### Results for crystals that contain tin: band gap, effective hole mass and effective electron mass

The band gap, effective hole mass and effective electron mass of 10 crystals that contain tin were computed in SIESTA at the PBE level and are listed here. Structures come from a prior relaxation with PBEsol. The mean atomic mass column is derived from each formula rather than computed.

| crystal | band gap (eV) | hole mass (mₑ) | mean atomic mass (u) | electron mass (mₑ) |
|---|---|---|---|---|
| Mg2SiSnN4 (Pc) | 2.369 | 1.89 | 31 | 0.3 |
| ZrGe2SnO8 (Pmm2) | 0.859 | 1.65 | 40 | 0.2 |
| HfSi2SnO8 (Pmmm) | 1.881 | 1.57 | 40 | 0.4 |
| SnSiO4 (Cmmm) | 1.953 | 1.38 | 35 | 0.3 |
| Al4CdSnO8 (C2/m) | 0.604 | 1.38 | 33 | 0.8 |
| SnS2 (Fd-3m) | 1.136 | 0.81 | 61 | 0.4 |
| HfSnPb2O6 (I4mm) | 2.415 | 0.69 | 81 | 0.3 |
| CdSnSeS (R3m) | 0.609 | 0.48 | 86 | 0.5 |
| Si5Ge6Sn (P-4m2) | 0.368 | 0.13 | 58 | 0.3 |
| Si2Ge3Sn (I-4m2) | 0.307 | 0.08 | 65 | 0.1 |

Across the table, the effective electron mass says little about the effective hole mass. The effective electron mass ranges from 0.1 mₑ for Si2Ge3Sn to 0.8 mₑ for Al4CdSnO8.